The table lists the minimum direct gap and ionisation energy of 6 films with (110) faces. We calculate all values with HSEsol in the unnamed code. The geometries stem from an earlier relaxation at the r2SCAN level.

| crystal | crystal structure | film | minimum direct gap (eV) | ionisation energy (eV) |
|---|---|---|---|---|
| CdGeAs2(110) | I-42d | 4.2 Å | 1.5 | 5.76 |
| LaNiBi(110) | half-Heusler | 4.7 Å | 1.0 | 3.47 |
| K2SiF6(110) | Fm-3m | 11.4 Å | 9.0 | 9.95 |
| ThSiO4(110) | I4_1/amd | 10.1 Å | 5.8 | 8.10 |
| ThCl4(110) | I4_1/amd | 9.0 Å | 5.5 | 9.14 |
| InAgSe2(110) | I-42d | 8.8 Å | 1.9 | 6.30 |

With 9.95 eV, K2SiF6(110) reaches the highest ionisation energy of the set. LaNiBi(110) marks the other end with 3.47 eV. The ionisation energy and the minimum direct gap follow a common trend: where the ionisation energy is higher, the minimum direct gap is usually larger too. One exception is ThCl4(110): its ionisation energy is higher than that of ThSiO4(110) (9.14 eV against 8.10 eV), yet its minimum direct gap is smaller (5.5 eV against 5.8 eV).